Computed effective electron mass and minimum direct gap for crystals of space group P1

The effective electron mass and minimum direct gap shown here for 7 crystals of space group P1 were not measured but calculated, with mBJ as implemented in VASP. The calculations used structures that had previously been relaxed with PBEsol.

```
crystal,electron mass (mₑ),minimum direct gap (eV)
Si3GeAs4SeO,0.49,1.1
AlGaIn2Te6,0.27,1.1
AlGaIn2Se6,0.24,1.7
Si3GeP4SeO,0.37,1.7
Al3Ga4As7,0.12,2.0
AlGaIn2S6,0.36,2.5
Si3GeSeN4O,0.75,4.6
```

For these crystals, the minimum direct gap was not a useful guide to the effective electron mass, as the two showed no clear relation. In the series AlGaIn2S6 2.5 eV, AlGaIn2Se6 1.7 eV, AlGaIn2Te6 1.1 eV, where a single element was replaced by the next one down its group, the minimum direct gap fell at each step.